### Crystals of space group Cm that contain arsenic and their computed volume per atom, maximum zone-centre phonon frequency without LO shift and band gap

This table covers 17 crystals of space group Cm that contain arsenic. The columns give volume per atom, maximum zone-centre phonon frequency without LO shift and band gap, calculated with PBEsol using the unnamed code. No calculation was needed for the mean atomic mass. The formula gives it.

```
crystal,mean atomic mass (u),volume per atom (Å³),"max. phonon at Γ, no LO shift (cm⁻¹)",band gap (eV)
GaIn3As4,89,26.754,243.84,0.00
Ga3BAs3N,57,17.440,813.67,0.00
AlGa3Bi2As2,100,26.920,340.77,0.00
AlIn5As2N4,67,18.198,643.03,0.00
Ta2As3P,103,17.166,347.40,0.00
In4SbAs2P,95,28.978,300.45,0.00
Al5Ga3As4N4,44,16.486,607.27,0.00
Al2InBi2As,110,30.313,329.21,0.00
GaIn4Sb3As2,104,30.657,231.53,0.00
AlIn5Sb4As2,103,31.372,301.35,0.00
Ga4SbAs2P,73,23.383,345.52,0.00
Al2BSb2As,64,23.030,582.53,0.26
Al2In4As3P3,69,24.875,388.14,0.69
Al3SbAsP,51,23.878,412.73,0.79
Al4SbAs2P,51,23.657,409.68,0.80
Al6SbAsP4,40,22.094,435.04,1.01
AlGa5As2P4,54,20.966,427.26,1.29
```

On the whole, the maximum zone-centre phonon frequency without LO shift drops as the volume per atom rises. Al2BSb2As and Ta2As3P go against the tendency. The volume per atom is larger for Al2BSb2As, at 23.030 Å³ against 17.166 Å³. Its maximum zone-centre phonon frequency without LO shift is still higher, at 582.53 cm⁻¹ against 347.40 cm⁻¹. A further exception is Al2InBi2As compared with GaIn3As4. The volume per atom of Al2InBi2As is larger: 30.313 Å³ versus 26.754 Å³. Its maximum zone-centre phonon frequency without LO shift is still higher: 329.21 cm⁻¹ versus 243.84 cm⁻¹. The volume per atom hardly separates Ga3BAs3N (17.440 Å³) from Ta2As3P (17.166 Å³). The maximum zone-centre phonon frequency without LO shift does, at 813.67 cm⁻¹ and 347.40 cm⁻¹. These results do not tell us whether every crystal here can be made. Some of them exist only on paper.